The following table summarizes the mean nearest-neighbour distance, formation energy and density of 19 crystals that contain palladium, as calculated with UPET 0.3.1 at the PET-OMat-S level. Unlike the other columns, the mean atomic mass is determined by the composition alone and was not calculated.

```
crystal        structure  mean nearest-neighbour distance (Å)  mean atomic mass (u)  formation energy (eV/atom)  density (g/cm³)
CoPd3Si8            Cmmm                                 2.39                    50                       -0.27            5.458
FeCo2PdB4             Pm                                 1.97                    40                       -0.22            7.932
CoPdBiAs            Pmm2                                 2.54                   112                       -0.08           10.056
HfTiPd6           P4/mmm                                 2.78                   108                       -0.76           11.506
ZrPd7As2          I4/mmm                                 2.62                    99                       -0.55            9.682
TiPdSi2           Pmc2_1                                 2.47                    53                       -0.49            5.843
CrPd3               R-3m                                 2.65                    93                        0.03           10.577
Cd3Ag2Au3Pd4       P-3m1                                 2.80                   131                       -0.23           12.342
AuPdSn2            P-3m1                                 2.79                   135                       -0.36           10.133
Al2GaPd2Pt          Cmmm                                 2.66                    89                       -0.77            9.936
Fe3Co10Pd           P3m1                                 2.47                    62                        0.06            9.087
PdPt3Si4              Cm                                 2.44                   100                       -0.64           10.937
PdPt2              P-3m1                                 2.79                   166                       -0.03           17.779
Ni2PdPt             Pmmm                                 2.63                   105                       -0.04           13.121
CuPdSi4             R-3m                                 2.44                    47                       -0.02            4.995
CoPd3Ge2            Amm2                                 2.52                    87                       -0.13            9.563
Fe2Co2Ni2PdPt        R3m                                 2.52                    81                        0.03           10.795
Sc2Pd2Pb          P4/mbm                                 2.84                   102                       -0.77            8.494
NiPdSiGe          Pmc2_1                                 2.38                    66                       -0.40            7.681
```

- Although Fe3Co10Pd and PdPt3Si4 have nearly equal values of the mean nearest-neighbour distance, 2.47 Å and 2.44 Å, the formation energy is 0.06 eV/atom for Fe3Co10Pd and -0.64 eV/atom for PdPt3Si4.
- No consistent trend linking the formation energy to the mean nearest-neighbour distance can be identified from the values listed.
- For the 3 crystals that contain iron, the formation energy averages -0.04 eV/atom, against -0.34 eV/atom for all other entries.